# Table of mean nearest-neighbour distance and density for crystals of space group P6_3/mcm

In this round I calculated mean nearest-neighbour distance and density for 7 crystals of space group P6_3/mcm using GPAW 26.7.0 with r2SCAN, and I list the values here. The mean atomic mass in the table is not a calculated result. It follows directly from the formula of each crystal.

```
crystal    mean atomic mass (u)  mean nearest-neighbour distance (Å)  density (g/cm³)
Y5Pb3                     133.3                                3.132            7.549
Zr5CdPb3                  132.2                                2.961            9.701
Zr5AlSn3                   93.2                                2.878            7.212
Hf5Ge3                    138.8                                2.735           12.126
Hf3Ti2Ga3                 105.0                                2.733            9.607
Nb5As6                     83.1                                2.598            7.311
Mo5Si3                     70.5                                2.509            8.104
```

Of the crystals in the table, Y5Pb3 has the largest mean nearest-neighbour distance (3.132 Å) and Mo5Si3 the smallest mean nearest-neighbour distance (2.509 Å). Broadly, a crystal with a higher mean atomic mass also has a larger mean nearest-neighbour distance in these results. I note an exception in Hf5Ge3 compared with Zr5CdPb3: its mean atomic mass is higher (138.8 u versus 132.2 u), while its mean nearest-neighbour distance is smaller (2.735 Å versus 2.961 Å).